The minimum direct gap, surface energy and mean nearest-neighbour distance of 11 films that contain zinc, calculated at the PBEsol+D3(BJ) level with SIESTA 5.4.2, are listed in the table.

| crystal | crystal structure | film | minimum direct gap (eV) | surface energy (J/m²) | mean nearest-neighbour distance (Å) |
|---|---|---|---|---|---|
| ZnHgF4(100) | Cmmm | 14.0 Å | 1.863 | 0.7 | 2.072 |
| ZnCdO2(100) | Pmn2_1 | 8.5 Å | 0.941 | 1.4 | 1.994 |
| ZnSe(110) | zinc blende | 10.0 Å | 2.003 | 0.7 | 2.421 |
| CdZnS2(11-20) | P3m1 | 3.9 Å | 2.957 | 0.6 | 2.323 |
| Zn3SeS2(100) | Imm2 | 9.6 Å | 2.461 | 0.8 | 2.314 |
| Zn3Cd2S5(11-20) | R3m | 3.9 Å | 2.878 | 0.6 | 2.309 |
| MgZnO2(11-20) | P3m1 | 6.5 Å | 2.323 | 1.8 | 1.918 |
| ZnO(001) | rock salt | 8.5 Å | 2.616 | 1.5 | 2.107 |
| Mg4ZnO5(001) | Immm | 14.8 Å | 1.858 | 3.1 | 2.065 |
| ZnCdSe2(11-20) | R3m | 8.3 Å | 1.809 | 0.6 | 2.468 |
| Zn2AsBr(11-20) | R3m | 4.1 Å | 2.822 | 0.5 | 2.384 |

The mean nearest-neighbour distances range from 1.918 Å for MgZnO2(11-20) to 2.468 Å for ZnCdSe2(11-20). In most cases, the mean nearest-neighbour distance is smaller where the surface energy is higher. One counterexample is found in ZnSe(110), whose surface energy is higher than that of Zn3Cd2S5(11-20) (0.7 J/m² against 0.6 J/m²) while its mean nearest-neighbour distance is larger (2.421 Å against 2.309 Å).